The table lists change in volume per atom and distance to the site's neighbours for 17 point defects in crystals that contain aluminium, all calculated with PET-OMat-S in UPET.

```
crystal,crystal structure,defect,change in volume (%),mean distance to neighbours (Å)
AlH3,Pnnm,16.7% Ge,3.3,1.736
Al2O3,C2/m,8.33% N,1.3,1.857
Al2GaN3,P6_3mc,16.7% C,2.1,2.010
ScAlN2,P3m1,"C-doped, cell of 36 atoms",0.7,2.075
Al2GaInN4,Pm,"Mg-doped, cell of 32 atoms",1.6,2.110
Al3PN2,P3m1,"Sc-doped, cell of 36 atoms",1.8,2.155
ScAl3O6,R3,"Ca-doped, cell of 40 atoms",1.4,2.299
Al2Ga2PN3,P3m1,"Se-doped, cell of 32 atoms",1.3,2.389
AlGa4As5,R3m,"Si-doped, cell of 40 atoms",-0.1,2.440
Al2Ga2SbAs3,P-4m2,"Ge-doped, cell of 32 atoms",-1.5,2.474
Al2Ga2BiAs3,Pm,12.5% Cd,1.0,2.690
Al2GaAs3,P3m1,"Te-doped, cell of 24 atoms",2.4,2.707
TiNbAl3Co3,R-3m,"Mn-doped, cell of 32 atoms",0.6,2.719
ThAl2,cubic Laves,"Ni-doped, cell of 24 atoms",-1.8,2.725
Al2CoPt,P4/mmm,12.5% Pd,-0.1,2.791
AlAg,Pm,"25% Zn, +1.5% biaxial strain in the (001) plane",-0.5,2.874
BaAl4,I4/mmm,20% K,-0.4,3.566
```

AlH3 with 16.7% Ge shows the largest change in volume per atom here (3.3 %), Ni-doped ThAl2 the smallest (-1.8 %). The change in volume per atom and the distance to the site's neighbours tend to move in opposite directions: a crystal whose change in volume per atom is larger usually has a smaller distance to the site's neighbours. Te-doped Al2GaAs3 runs against this: its change in volume per atom is larger than that of C-doped ScAlN2 (2.4 % against 0.7 %), yet its distance to the site's neighbours, 2.707 Å, is larger than the 2.075 Å of C-doped ScAlN2.